Computed band gap and electron affinity of films that contain oxygen

The table lists band gap and electron affinity for 8 films that contain oxygen. All values were calculated with PBE+D3(BJ) in Quantum ESPRESSO 7.5. The crystal structures had been relaxed beforehand with PBEsol.

```
crystal,crystal structure,film,band gap (eV),electron affinity (eV)
Al2O3(0001),R-3c,13.0 Å,4.88,1.657
RbSO2F(001),P2_1/m,13.6 Å,4.09,2.189
MgZnO2(010),Pmmn,8.5 Å,2.31,2.852
MgSiO3(100),C2/m,18.5 Å,4.58,3.114
CaLi2GeO4(100),I-42m,12.8 Å,3.61,3.405
SiGeO4(100),P2_1,4.4 Å,4.27,4.076
ZnO(10-10),wurtzite,11.2 Å,0.95,4.831
GeO2(100),rutile,13.3 Å,2.05,6.239
```

Crystals with a larger band gap mostly have a smaller electron affinity. The rule has exceptions. Compare SiGeO4(100) with MgZnO2(010). The band gap of SiGeO4(100) is larger: 4.27 eV against 2.31 eV. The electron affinity of SiGeO4(100) is larger: 4.076 eV against 2.852 eV. The electron affinity ranges from 1.657 eV for Al2O3(0001) to 6.239 eV for GeO2(100).